## Bulk modulus and shear modulus for a set of crystals that contain copper

For this part of the work we calculated the bulk modulus and shear modulus of 17 crystals that contain copper, using PBEsol as implemented in the unnamed code, and the results are collected in the table below.

```
crystal	structure	bulk modulus (GPa)	shear modulus (GPa)
CdCu2SnTe4	Aem2	48.61	14.90
SrCu2SiS4	I-42m	65.83	21.72
CaCu2	I4/mmm	62.97	27.32
YIn2Cu3O6	C2/m	129.61	33.69
CoCuSn4	P4/mmm	89.15	35.05
LuCuO2	R-3m	134.72	37.88
Al2CuAg	Pmm2	113.79	40.58
Cu2AgRh	P4/mmm	180.07	43.03
BeCuN	P2_1/c	144.64	45.99
ScGaCu2O4	P-3m1	154.73	51.65
Ti3Cu	Pm-3n	132.65	59.62
AlCu2Ru	F-43m	188.42	59.72
Al8NiCuMo2	P4/mmm	113.60	69.42
Cu2PtRh	I-4m2	224.00	69.85
Zr3Al3NiCu2	P-62m	137.54	76.30
TiAlCu	Imma	134.80	84.12
TaAlCu	Imma	183.74	115.25
```

Looking across the table, the shear modulus and the bulk modulus mostly move together, so that a higher shear modulus usually comes with a higher bulk modulus. Against this trend, Al8NiCuMo2 combines a higher shear modulus than Cu2AgRh (69.42 GPa versus 43.03 GPa) with a bulk modulus that is lower (113.60 GPa versus 180.07 GPa). TiAlCu and AlCu2Ru form a further exception: TiAlCu has the higher shear modulus of the two (84.12 GPa against 59.72 GPa), yet its bulk modulus of 134.80 GPa is lower than the 188.42 GPa of AlCu2Ru. The bulk modulus of Al8NiCuMo2 and of Cu2PtRh differs clearly (113.60 GPa and 224.00 GPa) even though their shear modulus is nearly identical (69.42 GPa and 69.85 GPa).